## Table of formation energy, Debye temperature, bulk modulus and longitudinal speed of sound for crystals that contain selenium

The following table summarises the formation energy, Debye temperature, bulk modulus and longitudinal speed of sound of 14 crystals that contain selenium, each calculated with PBEsol as implemented in the unnamed code.

| crystal | structure | formation energy (eV/atom) | elastic Debye temperature (K) | bulk modulus (GPa) | longitudinal speed of sound (km/s) |
|---|---|---|---|---|---|
| FeTeSe | Pmn2_1 | −0.336 | 417.15 | 122.0 | 5.5 |
| Cu2B2SeS3 | C2 | −0.348 | 501.68 | 121.0 | 6.6 |
| Ru4Te5Se3 | R3 | −0.378 | 382.30 | 138.3 | 5.4 |
| ZnCd5Te4Se2 | P3m1 | −0.426 | 172.30 | 45.1 | 3.4 |
| Zn4CdTe4Se | Imm2 | −0.439 | 216.36 | 50.6 | 3.7 |
| Zn2CdHgSe4 | R3m | −0.500 | 201.13 | 56.5 | 3.6 |
| LiTa2AgSe6 | R3 | −0.570 | 191.37 | 61.1 | 3.4 |
| BeCu2SiSeS3 | Cm | −0.570 | 406.59 | 91.8 | 5.9 |
| MgZnCd2Te2Se2 | P1 | −0.612 | 192.92 | 47.1 | 3.6 |
| Mg2Cd2TeSe3 | R3m | −0.790 | 193.10 | 46.0 | 3.8 |
| Mg2Zn2SeS3 | P3m1 | −1.074 | 312.70 | 63.7 | 5.3 |
| Mg4CdSe4S | Imm2 | −1.110 | 235.59 | 50.0 | 4.4 |
| Sc2SeS | R-3m | −1.872 | 418.63 | 98.2 | 6.0 |
| La2Se3 | P-3m1 | −1.947 | 181.01 | 51.3 | 3.5 |

The mean longitudinal speed of sound is 5.6 km/s for the 5 crystals that contain sulfur and 4.0 km/s for all other entries. In most cases, a higher Debye temperature goes together with a higher longitudinal speed of sound. A comparison of FeTeSe with BeCu2SiSeS3 runs against this tendency: FeTeSe has a higher Debye temperature (417.15 K against 406.59 K), and yet its longitudinal speed of sound, 5.5 km/s, is lower than the 5.9 km/s of BeCu2SiSeS3.